Log entry: Poisson's ratio and density of crystals that contain boron

Table of Poisson's ratio and density for 10 crystals that contain boron. The calculations were done in MACE with MACE-MPA-0.

```
crystal      structure  Poisson's ratio  density (g/cm³)
Al4B4Sb5As3       P3m1            0.318            4.700
ScBS2O              Cc            0.298            3.004
B3PN2             Imm2            0.271            3.132
Al7BSb4As4          Pm            0.323            4.049
B6SbAsP4          C222            0.303            4.081
InB3N4           P-43m            0.311            5.183
Al2B2SbP3         Fmm2            0.318            3.442
K2ZrAlBO6          R3m            0.287            3.086
GeB12C2             Cm            0.236            3.141
Co8BC3            C2/m            0.360            7.787
```

On the whole, crystals with a higher density also have a higher Poisson's ratio, though not every pair follows this. Compare InB3N4 with Al7BSb4As4: density is 5.183 g/cm³ and 4.049 g/cm³, Poisson's ratio is 0.311 and 0.323. So InB3N4 has the higher density but the lower Poisson's ratio. The Poisson's ratio of Co8BC3 is highest in the table at 0.360, while that of GeB12C2 is lowest at 0.236. One caveat: calculations of this type can't tell whether all of these crystals can be made, and some are only on paper.